## Calculated effective electron mass and band gap of crystals that contain nitrogen

For 13 crystals that contain nitrogen, the effective electron mass and band gap were calculated with WC using SIESTA 5.4.2, and the results are given below.

| crystal | electron mass (mₑ) | band gap (eV) |
|---|---|---|
| BaPbC2S2N2Cl2 (Pm) | 0.808 | 2.7 |
| CuBiNF (P3m1) | 0.708 | 0.4 |
| ScInN2 (R-3m) | 0.664 | 1.8 |
| ScAl3N4 (Pm-3m) | 0.379 | 2.0 |
| Sc5Ga2N7 (R-3m) | 0.370 | 0.5 |
| Ge2N2O (Cc) | 0.334 | 2.5 |
| Zr3Hf3N8 (R-3m) | 0.238 | 0.6 |
| Mg3VN3 (Cmcm) | 0.197 | 0.5 |
| ZnGeN2 (Pna2_1) | 0.176 | 1.9 |
| Ge3N2O3 (Cmc2_1) | 0.167 | 0.8 |
| ZrHgN2 (R-3m) | 0.165 | 0.5 |
| YInN2 (R3m) | 0.138 | 0.7 |
| AlGa3In2N6 (P31m) | 0.135 | 1.2 |

Within this table, the effective electron mass does not follow the band gap in any clear way. The largest effective electron mass in the table belongs to BaPbC2S2N2Cl2, at 0.808 mₑ, and the smallest to AlGa3In2N6, at 0.135 mₑ.